Here we list 14 crystals of space group Amm2 that contain germanium together with their formation energy and density. The values are results of PET-OMAD-S calculations that we run in UPET.

| crystal | formation energy (eV/atom) | density (g/cm³) |
|---|---|---|
| Pd2Pt4Ge3 | −0.4433 | 14.949 |
| TaWSi3Ge | −0.3604 | 10.138 |
| Ta2Si3Ge | −0.4151 | 9.713 |
| WMoSi2Ge2 | −0.3116 | 9.454 |
| NbWSi2Ge2 | −0.3354 | 9.050 |
| Ti2VPd3Ge3 | −0.6171 | 8.442 |
| ZrWSi3Ge | −0.3563 | 7.954 |
| GeSn | 0.1140 | 6.999 |
| GeSnTeSe | −0.2479 | 6.271 |
| GeSnSbCl | −0.1718 | 5.993 |
| Ge3Sn3Te2Se3S | −0.2561 | 5.983 |
| Si3Ge2SnC2 | 0.3827 | 4.721 |
| Si5Ge3 | 0.0095 | 3.557 |
| Si15Ge | 0.0022 | 2.540 |

The density ranges from 2.540 g/cm³ for Si15Ge to 14.949 g/cm³ for Pd2Pt4Ge3. The table shows a tendency for density to fall where formation energy rises. Compare TaWSi3Ge with Ti2VPd3Ge3: TaWSi3Ge has the higher formation energy, −0.3604 eV/atom against −0.6171 eV/atom, while its density of 10.138 g/cm³ is higher than the 8.442 g/cm³ of Ti2VPd3Ge3.